The values in the following table are minimum optical phonon frequency, lattice parameter a and maximum zone-centre phonon frequency without LO shift for 13 crystals of space group Pmm2 that contain selenium, all computed with PET-MAD-S 1.6 in UPET.

```
crystal,min. optical phonon at Γ (cm⁻¹),a (Å),"max. phonon at Γ, no LO shift (cm⁻¹)"
MgCdHg2Se4,21.26,4.3432,279.44
ScCuSeS,56.98,4.0392,348.63
Ba2TiSnSe6,-55.13,4.9141,317.56
W3SeO12,-131.49,5.1681,1038.16
Ba2HfTiSe6,-110.79,5.1422,261.84
ZnPbSeS,43.09,4.1051,248.53
Zn4TeSe2S,60.37,4.0363,297.15
GaCuSeS,74.00,3.7780,317.01
Mg2Zn2Te3Se,49.81,4.3250,286.62
Zn2Cd4Te5Se,28.50,4.4586,190.79
MgPbSeS,62.52,4.1922,313.40
MoTeSe6,-101.10,4.2710,402.16
BeCdSeS,86.31,3.7688,524.97
```

Crystals with a higher minimum optical phonon frequency tend to have a smaller lattice parameter a, though not in every case. Compare Zn2Cd4Te5Se and MoTeSe6: minimum optical phonon frequency 28.50 cm⁻¹ and -101.10 cm⁻¹, lattice parameter a 4.4586 Å and 4.2710 Å. Here the crystal with the higher minimum optical phonon frequency has the larger lattice parameter a, against the trend. MgPbSeS and ScCuSeS form another exception: MgPbSeS has the higher minimum optical phonon frequency (62.52 cm⁻¹ against 56.98 cm⁻¹), yet its lattice parameter a, 4.1922 Å, is larger than the 4.0392 Å of ScCuSeS. Taking the 6 crystals that contain sulfur separately, their mean lattice parameter a comes to 3.9866 Å, while the others average 4.6603 Å. The lattice parameter a is largest for W3SeO12, with 5.1681 Å, and smallest for BeCdSeS, with 3.7688 Å.

In the phonon table, a negative frequency stands for an imaginary one. An imaginary frequency means that the structure is not stable in this form.